### Crystals of space group Pc that contain sulfur: band gap and lattice parameter a

For 9 crystals of space group Pc that contain sulfur, band gap and lattice parameter a were calculated with rev-vdW-DF2, using VASP 6.6.1. The table gives the results.

\begin{tabular}{lrr}
\hline
crystal & band gap (eV) & a (Å) \\
\hline
GeSnSeS & 0.84 & 7.89 \\
Pd2SeS3 & 0.00 & 7.37 \\
As4SeS & 0.00 & 6.37 \\
SnSeS & 1.02 & 6.35 \\
GeSeS & 1.22 & 6.23 \\
Sn2Se3S & 0.47 & 6.05 \\
Pd2Se3S & 0.00 & 5.88 \\
Ge4Se3S & 0.78 & 5.83 \\
PdPtSe2S2 & 0.17 & 5.74 \\
\hline
\end{tabular}

Sorting by band gap does not bring out any clear order in lattice parameter a. Mean band gap: 0.95 eV for the 3 crystals that contain germanium, 0.28 eV for the others.